# Formation energy, mean nearest-neighbour distance and band gap of crystals of 5 elements

This table contains 10 crystals of 5 elements. Their formation energy, mean nearest-neighbour distance and band gap were computed with PBEsol in Quantum ESPRESSO. The column of mean atomic mass is taken from the formulae and does not depend on the calculations.

| crystal | formation energy (eV/atom) | mean nearest-neighbour distance (Å) | mean atomic mass (u) | band gap (eV) |
|---|---|---|---|---|
| La2B4BrClO8 (P1) | -2.76 | 1.6727 | 35 | 4.17 |
| AlIn2Si3C3N3 (P31m) | -0.38 | 1.8803 | 35 | 2.27 |
| Cs2AlInBr4Cl2 (I4/mmm) | -1.53 | 2.7703 | 80 | 1.98 |
| AlInCu2W4O16 (C2) | -1.98 | 1.8871 | 53 | 0.80 |
| TiZnNi3SiO8 (R3m) | -1.72 | 1.8265 | 32 | 0.68 |
| MgAu2SiSe3S (Cm) | -0.39 | 2.3191 | 89 | 0.39 |
| Zr2Ta2PC2N (P4/mmm) | -0.83 | 2.2412 | 77 | 0.00 |
| CuAgHgGeS4 (Ama2) | -0.20 | 2.3051 | 72 | 0.00 |
| SrZrVPbO6 (F-43m) | -2.66 | 2.1079 | 53 | 0.00 |
| Li2Ta3NbIn2N8 (C222) | -0.72 | 2.1465 | 62 | 0.00 |

Crystals with a larger mean nearest-neighbour distance tend to have a higher mean atomic mass as well. One departure is seen for Cs2AlInBr4Cl2, whose mean nearest-neighbour distance of 2.7703 Å is larger than the 2.3191 Å of MgAu2SiSe3S, while its mean atomic mass of 80 u is lower than the 89 u of MgAu2SiSe3S. Among the crystals listed, Cs2AlInBr4Cl2 has the largest mean nearest-neighbour distance, at 2.7703 Å, and La2B4BrClO8 the smallest, at 1.6727 Å. It is usual for PBEsol to give band gaps smaller than the measured values.